This table brings together 12 crystals of space group Cm that contain sulfur and reports their density and mean nearest-neighbour distance, which we compute with rev-vdW-DF2 in CP2K. The formula alone determines the mean atomic mass, so this column is not a calculated result.

```
crystal	density (g/cm³)	mean atomic mass (u)	mean nearest-neighbour distance (Å)
Se3S5	3.725	49.7	2.2341
Ti4Te5S3	5.157	77.1	2.5663
In6Se5S	5.171	93.0	2.6565
Hf2Sn2TeS7	5.308	78.9	2.5566
Sn5Se7S3	5.321	82.8	2.7004
Zr4Te5S3	5.375	91.6	2.7056
NbWS4	6.047	67.5	2.4280
PtSnSe2S2	6.482	89.3	2.5063
Hf4Te5S3	7.133	120.7	2.6824
WSeS	8.332	98.3	2.4592
PtSeS	8.438	102.0	2.4586
W4Te7S	8.990	138.4	2.6711
```

- The density ranges from 3.725 g/cm³ for Se3S5 to 8.990 g/cm³ for W4Te7S.
- A higher density usually goes with a higher mean atomic mass, although the trend is not strict.
- One exception involves NbWS4 and In6Se5S. Although NbWS4 has the higher density, with 6.047 g/cm³ against 5.171 g/cm³, its mean atomic mass of 67.5 u is lower than that of In6Se5S, 93.0 u.
- The lower density of In6Se5S compared with NbWS4 comes from a larger volume per atom: 29.86 Å³, against 18.53 Å³. This outweighs the heavier atoms of In6Se5S.
- A mean density of 7.790 g/cm³ characterizes the 3 crystals that contain tungsten, while the remaining crystals average 5.790 g/cm³.